**A table of band gaps for crystals of two elements**

For 11 crystals of two elements, the band gaps were calculated with PBE+D3(BJ) using SIESTA, and the results are collected in the following table. Before these calculations, all structures were relaxed with PBE. As for the mean atomic mass, it follows from the formula rather than from the calculations.

```
crystal           mean atomic mass (u)  band gap (eV)
Sr2Ge (Pnma)                      82.6          0.409
Si3N4 (P6_3/m)                    20.0          4.090
B2Te5 (I4/m)                      94.2          0.856
ZnS (R3m)                         48.7          2.308
InN (wurtzite)                    64.4          0.000
Ge3N4 (P6_3/m)                    39.1          1.902
Li3Bi (P6_3/mmc)                  57.4          0.378
Ga2S3 (Cc)                        47.1          1.632
GaN (wurtzite)                    41.9          1.764
Sn3N4 (P6_3/m)                    58.9          0.000
SiO2 (P4_12_12)                   20.0          5.761
```

On the whole, a larger band gap goes with a lower mean atomic mass in this table. An exception to the tendency is found in B2Te5 and Sn3N4, where the band gap is larger for B2Te5 (0.856 eV versus 0.000 eV) while the mean atomic mass of B2Te5 is higher (94.2 u versus 58.9 u). The band gap decreases steadily through Si3N4 4.090 eV, Ge3N4 1.902 eV, Sn3N4 0.000 eV, where a single element descends its group. Band gaps calculated with PBE+D3(BJ) are usually smaller than measured ones.